**Computed values: volume per atom and density of crystals of two elements**

Below are the volume per atom and density of 7 crystals of two elements. We calculated them with GFN1-xTB, using tblite 0.8.0. Bear in mind that the mean atomic mass is not a computed value. The formula fixes it.

\begin{tabular}{lrrrr}
\hline
crystal & structure & volume per atom (Å³) & mean atomic mass (u) & density (g/cm³) \\
\hline
TaW7 & P-4m2 & 17.287 & 183 & 17.624 \\
PtRu11 & Pmm2 & 14.412 & 109 & 12.548 \\
Ru11Mo & R32 & 14.496 & 101 & 11.528 \\
MoSe3 & Cmcm & 23.366 & 83 & 5.914 \\
GeC & Pmma & 12.958 & 42 & 5.423 \\
Si9Sn & Cm & 22.733 & 37 & 2.713 \\
Ti2C & I4\_1/amd & 12.759 & 36 & 4.674 \\
\hline
\end{tabular}

On the whole, a crystal with a higher density also has a higher mean atomic mass. This is a tendency, not a law. Ti2C is an exception. Its density is higher than that of Si9Sn (4.674 g/cm³ against 2.713 g/cm³). Yet its mean atomic mass is lower: 36 u against 37 u. Density is mean atomic mass divided by volume per atom. For Si9Sn the volume per atom is 22.733 Å³, and for Ti2C it is 12.759 Å³. So Si9Sn is less dense, even with its heavier atoms. TaW7 has the highest density in the table, at 17.624 g/cm³. Si9Sn has the lowest density, at 2.713 g/cm³.